I have now computed densities of states near the Fermi level for 14 crystals of space group Amm2 with r2SCAN, running VASP 6.6.1, and the results are collected in the following table. The starting point was a set of structures relaxed earlier with PBEsol. Unlike the other columns, the mean atomic mass needs no calculation beyond the formula.

```
crystal     DOS within 0.2 eV of the Fermi level (states/eV per atom)  mean atomic mass (u)
TaCuTe3                                                         0.559                 125.5
TiVSi4                                                          0.434                  35.2
TiPdSi4                                                         0.553                  44.4
Sr2ZrRuO6                                                       0.192                  46.4
TiNbCu4                                                         0.520                  65.8
Cu2AgSn                                                         0.246                  88.4
Ti3Ga2Pt3B                                                      0.741                  97.7
Ti3Ga2Pd3B                                                      0.651                  68.1
AlFe3Ni3Sb                                                      0.741                  61.5
TaMnC2                                                          0.639                  65.0
Ti3Ga2Ni3B                                                      0.710                  52.2
Cu5AuSn2                                                        0.245                  94.0
TaPtSi4                                                         0.411                  81.4
Zn3GaNi3Bi                                                      0.449                  81.4
```

- In the series Ti3Ga2Ni3B 0.710 states/eV per atom, Ti3Ga2Pd3B 0.651 states/eV per atom, Ti3Ga2Pt3B 0.741 states/eV per atom, only one element changes, moving down a group, but the density of states near the Fermi level does not change in one direction throughout.
- I looked for a trend between density of states near the Fermi level and mean atomic mass but found none that is clear in these data.
- The density of states near the Fermi level of TaCuTe3, 0.559 states/eV per atom, is close to that of TiPdSi4, 0.553 states/eV per atom. The mean atomic mass is not, since I get 125.5 u and 44.4 u.